## Films with (110) faces: ionisation energy, minimum direct gap and electron affinity

Calculated values, WC in GPAW: ionisation energy, minimum direct gap and electron affinity for 10 films with (110) faces, one row per crystal. The structures are not relaxed at this level. I took them from a PBEsol relaxation done beforehand.

<table>
<tr><th>crystal</th><th>crystal structure</th><th>film</th><th>ionisation energy (eV)</th><th>minimum direct gap (eV)</th><th>electron affinity (eV)</th></tr>
<tr><td>BP(110)</td><td>–</td><td>10 Å, P at the surface</td><td>5.6</td><td>1.458</td><td>5.149</td></tr>
<tr><td>InP(110)</td><td>zinc blende</td><td>10.4 Å</td><td>5.2</td><td>1.107</td><td>4.195</td></tr>
<tr><td>BN(110)</td><td>zinc blende</td><td>10.2 Å</td><td>6.5</td><td>2.958</td><td>4.137</td></tr>
<tr><td>InSb(110)</td><td>zinc blende</td><td>4.6 Å</td><td>4.7</td><td>1.414</td><td>3.571</td></tr>
<tr><td>Si(110)</td><td>diamond</td><td>9.6 Å, H-capped</td><td>4.6</td><td>1.034</td><td>3.565</td></tr>
<tr><td>SiGe(110)</td><td>zinc blende</td><td>7.9 Å, H-capped</td><td>4.5</td><td>1.248</td><td>3.230</td></tr>
<tr><td>Pb2SeS(110)</td><td>P4/mmm</td><td>6.0 Å</td><td>4.4</td><td>1.302</td><td>3.081</td></tr>
<tr><td>Rb2Tl3I5(110)</td><td>–</td><td>15 Å, Rb at the surface</td><td>4.7</td><td>2.138</td><td>2.973</td></tr>
<tr><td>Zr3Hf2O10(110)</td><td>–</td><td>7 Å, Hf at the surface</td><td>6.1</td><td>3.323</td><td>2.773</td></tr>
<tr><td>NaCl(110)</td><td>rock salt</td><td>7.9 Å</td><td>6.3</td><td>4.354</td><td>1.953</td></tr>
</table>

As a rough rule, a larger minimum direct gap comes with a higher ionisation energy in these crystals. I note Pb2SeS(110) as an exception. Against InP(110), it has the larger minimum direct gap (1.302 eV against 1.107 eV), while its ionisation energy is lower (4.4 eV against 5.2 eV).